Calculations with PBE in SIESTA gave the density of states near the Fermi level and work function of 14 films with (110) faces that contain gold. The table shows the results. Before these calculations, the structures were relaxed with a different method, PBEsol.

<table>
<tr><th>crystal</th><th>crystal structure</th><th>film</th><th>DOS within 0.2 eV of the Fermi level (states/eV per atom)</th><th>work function (eV)</th></tr>
<tr><td>CuAu(110)</td><td>P4/mmm</td><td>16.0 Å</td><td>0.26</td><td>4.767</td></tr>
<tr><td>MnAlAu2(110)</td><td>Heusler</td><td>8.9 Å</td><td>0.44</td><td>4.515</td></tr>
<tr><td>MnAu2(110)</td><td>I4/mmm</td><td>11.8 Å</td><td>0.44</td><td>4.548</td></tr>
<tr><td>TiAg2Au(110)</td><td>P4/mmm</td><td>7.1 Å</td><td>0.80</td><td>4.255</td></tr>
<tr><td>CoAuSb4(110)</td><td>P2/m</td><td>9.5 Å</td><td>0.37</td><td>4.404</td></tr>
<tr><td>LuAuSn(110)</td><td>half-Heusler</td><td>7.0 Å</td><td>0.93</td><td>3.797</td></tr>
<tr><td>CuAu2Sn(110)</td><td>P4mm</td><td>10.1 Å</td><td>0.38</td><td>4.533</td></tr>
<tr><td>NiAuPd2(110)</td><td>–</td><td>8 Å, Au at the surface</td><td>1.35</td><td>5.116</td></tr>
<tr><td>Hf2Au(110)</td><td>I4/mmm</td><td>11.3 Å</td><td>1.05</td><td>3.378</td></tr>
<tr><td>Ni6AuPd(110)</td><td>–</td><td>8 Å, Au at the surface</td><td>1.62</td><td>5.110</td></tr>
<tr><td>Al3Ni2Au3(110)</td><td>P4mm</td><td>6.9 Å</td><td>0.47</td><td>4.568</td></tr>
<tr><td>LaAu(110)</td><td>CsCl type</td><td>21.0 Å</td><td>0.91</td><td>2.101</td></tr>
<tr><td>YAuPb(110)</td><td>half-Heusler</td><td>7.1 Å</td><td>0.95</td><td>3.721</td></tr>
<tr><td>Mn2AuIr(110)</td><td>P4/mmm</td><td>5.9 Å</td><td>0.94</td><td>4.362</td></tr>
</table>

In this set, the work function does not follow the density of states near the Fermi level in any clear way. The mean work function is 4.931 eV for the 3 crystals that contain nickel. It is 4.035 eV for the remaining ones. In this table, the work function of NiAuPd2(110) is the largest, at 5.116 eV. That of LaAu(110) is the smallest, at 2.101 eV.